Calculated distance to the site's neighbours and density of states near the Fermi level of point defects in crystals that contain aluminium

For 7 point defects in crystals that contain aluminium, the distance to the site's neighbours and density of states near the Fermi level below were computed with r2SCAN using the unnamed plane-wave code.

| crystal | crystal structure | defect | mean distance to neighbours (Å) | DOS within 0.4 eV of the Fermi level (states/eV per atom) |
|---|---|---|---|---|
| Al3Cu | C2/m | 2.08% Ga | 2.7816 | 0.314 |
| Al4Cu15 | P4/mmm | 6.67% Li | 2.5985 | 0.293 |
| ThAl8Pd4 | I4/mmm | 25% Zn | 2.7055 | 0.283 |
| Al5Mo | P6_322 | 12.5% Mn | 2.7361 | 0.208 |
| Ti3VAl2C2 | P3m1 | Ta-doped, cell of 32 atoms | 2.1358 | 0.417 |
| Nb2AlC | P6_3/mmc | 12.5% Cd | 3.0198 | 0.364 |
| Ti5Al2C3 | R-3m | Si-doped, cell of 40 atoms | 2.9453 | 0.317 |

Here density of states near the Fermi level and distance to the site's neighbours vary without a clear connection. At the extremes of distance to the site's neighbours stand Nb2AlC with 12.5% Cd with 3.0198 Å and Ta-doped Ti3VAl2C2 with 2.1358 Å.